How crystals of three elements compare in minimum optical phonon frequency, elastic constant C44 and maximum zone-centre phonon frequency without LO shift

For 19 crystals of three elements, we calculated the minimum optical phonon frequency, elastic constant C44 and maximum zone-centre phonon frequency without LO shift. The calculations used PET-OMat-S and were carried out in UPET. The mean atomic mass needs no simulation. Each formula determines it.

| crystal | min. optical phonon at Γ (cm⁻¹) | C44 (GPa) | mean atomic mass (u) | max. phonon at Γ, no LO shift (cm⁻¹) |
|---|---|---|---|---|
| LuZrPt4 (F-43m) | −57.14 | 76 | 174 | 249.01 |
| Hg5Te4Se (R3m) | 17.09 | 12 | 159 | 147.90 |
| Hf6GaSn (P-6m2) | 50.58 | 52 | 157 | 161.81 |
| InAuSn (half-Heusler) | 100.58 | 15 | 144 | 103.82 |
| Ta2WMo3 (P4/mmm) | 79.89 | 72 | 139 | 243.75 |
| HfWSi (P3m1) | 109.48 | 92 | 130 | 417.18 |
| ZrWSe4 (P4/mmm) | 48.34 | 8 | 98 | 213.84 |
| LiZrTa (P6_3/mmc) | 83.98 | 34 | 93 | 422.57 |
| InCu2Ag (F-43m) | 104.11 | 39 | 87 | 163.58 |
| HfCrC (P3m1) | 159.75 | 41 | 81 | 590.08 |
| NiCuRh (P3m1) | 106.09 | 71 | 75 | 253.46 |
| NbPbO3 (cubic perovskite) | 35.54 | 41 | 70 | 518.49 |
| TiGa5Fe2 (I4/mmm) | 97.99 | 55 | 64 | 256.77 |
| ScTaC2 (P6_3/mmc) | 92.74 | 113 | 62 | 617.22 |
| Ti3TaC2 (P6_3/mmc) | 28.82 | 34 | 58 | 651.18 |
| Be2Cd5S7 (R3m) | 26.17 | 19 | 57 | 613.48 |
| ZrNiSi2 (P4/mmm) | −82.35 | 64 | 52 | 356.14 |
| ZrSiO4 (F-43m) | 50.46 | 27 | 31 | 1039.63 |
| Mg2CrB6 (P6/mmm) | 139.83 | 91 | 18 | 831.45 |

Look down the table, and a pattern appears. A higher mean atomic mass generally goes with a lower maximum zone-centre phonon frequency without LO shift. The tendency does not hold for HfCrC and ZrNiSi2. Of the two, HfCrC has the higher mean atomic mass, at 81 u compared with 52 u. But its maximum zone-centre phonon frequency without LO shift of 590.08 cm⁻¹ is higher than the 356.14 cm⁻¹ of ZrNiSi2. LuZrPt4 and InAuSn also go against the trend. LuZrPt4 has the higher mean atomic mass, at 174 u against 144 u. Yet its maximum zone-centre phonon frequency without LO shift of 249.01 cm⁻¹ is higher than the 103.82 cm⁻¹ of InAuSn. Any negative value in the phonon table is an imaginary frequency in disguise. A structure with such a frequency is not stable in the form shown.